Below are 17 crystals of space group P-6m2 with their density and volume per atom. The values were calculated with PBE, using VASP. For completeness: the mean atomic mass is derived from the formula alone. PBE usually gives volumes slightly larger than measured, and so densities slightly too low.

```
crystal   density (g/cm³)  volume per atom (Å³)  mean atomic mass (u)
La2Zr3O              6.41                 24.49                    95
ZnGe3                6.14                 19.15                    71
InMoSe3              5.43                 27.36                    90
Zr2BeMo3             5.92                 22.40                    80
Pd4B                10.17                 14.26                    87
Si2P                 3.33                 14.50                    29
VSnTe3               6.33                 28.96                   110
RuMo3               10.44                 15.46                    97
LaBe2                3.41                 25.45                    52
Ti2W                 9.23                 16.76                    93
PdB3                 6.59                  8.75                    35
MnB5                 3.16                  9.54                    18
GaAgI3               4.81                 38.54                   112
Bi2Te2O3             7.33                 23.34                   103
AlNi4                7.55                 11.52                    52
Sc2NF3               4.11                 10.84                    27
InSbO                6.04                 23.16                    84
```

The volume per atom ranges from 8.75 Å³ for PdB3 to 38.54 Å³ for GaAgI3. On the whole, the mean atomic mass is higher where the volume per atom is larger. Compare LaBe2 with RuMo3: volume per atom 25.45 Å³ against 15.46 Å³, mean atomic mass 52 u against 97 u. The volume per atom of LaBe2 is larger, and still its mean atomic mass is lower.